Calculated densities of states near the Fermi level for crystals of space group P6_3/mmc

Using GPAW 26.7.0 with r2SCAN, we computed the densities of states near the Fermi level of 11 crystals of space group P6_3/mmc. The table gives the values. The structures used here had been relaxed beforehand with PBEsol. The mean atomic mass was not a result of the calculations. It follows from the formula.

| crystal | DOS within 0.2 eV of the Fermi level (states/eV per atom) | mean atomic mass (u) |
|---|---|---|
| AlP | 0.104 | 29.0 |
| TiC | 0.105 | 29.9 |
| AuSiB | 0.143 | 78.6 |
| AlAs | 0.146 | 51.0 |
| BaNiS3 | 0.195 | 58.4 |
| WMoC2 | 0.267 | 76.0 |
| AlSb | 0.571 | 74.4 |
| CoIrGe | 0.635 | 107.9 |
| BaNiSe3 | 0.638 | 86.6 |
| FeRu3 | 0.837 | 89.8 |
| Pd | 2.063 | 106.4 |

The highest density of states near the Fermi level in the table was found for Pd, at 2.063 states/eV per atom. The lowest density of states near the Fermi level was that of AlP, at 0.104 states/eV per atom. There was a general trend in the table for the density of states near the Fermi level to be higher when the mean atomic mass was higher. An exception to this was found in AuSiB compared with BaNiS3: 78.6 u against 58.4 u for the mean atomic mass, which is higher for AuSiB, but 0.143 states/eV per atom against 0.195 states/eV per atom for the density of states near the Fermi level, which is lower for AuSiB. We saw the same kind of deviation for CoIrGe and FeRu3. Here CoIrGe showed the higher mean atomic mass (107.9 u, compared with 89.8 u for FeRu3), but the density of states near the Fermi level computed for CoIrGe, 0.635 states/eV per atom, was lower than the 0.837 states/eV per atom computed for FeRu3. CoIrGe and Pd had nearly the same mean atomic mass (107.9 u and 106.4 u) but clearly different densities of states near the Fermi level (0.635 states/eV per atom and 2.063 states/eV per atom).